### Calculated band gaps of crystals that contain magnesium

Here we look at 8 crystals that contain magnesium. Their band gaps, as listed below, are results of calculations with HISS, performed in the unnamed code. Before these calculations were made, the structures were relaxed with r2SCAN. We should point out that the mean atomic mass is simply obtained from the formula and was not calculated.

```
crystal      structure  mean atomic mass (u)  band gap (eV)
Mg2C3             Pnnm                 16.93           2.76
Mg2C      antifluorite                 20.21           1.74
MgNb2S4           Pnnm                 48.34           1.07
Mg2Ge     antifluorite                 40.41           0.69
CaMg3            Fm-3m                 28.25           0.00
MgNbPt2         P4/mmm                126.84           0.00
YMg3             Fm-3m                 40.46           0.00
Mg2TaPt3        P4/mmm                135.80           0.00
```

Broadly speaking, the band gap decreases as the mean atomic mass increases in this set, so that a higher mean atomic mass generally means a smaller band gap. The tendency does not hold for every pair. Compare MgNb2S4 and CaMg3: MgNb2S4 has the higher mean atomic mass (48.34 u against 28.25 u), while its band gap is larger (1.07 eV against 0.00 eV).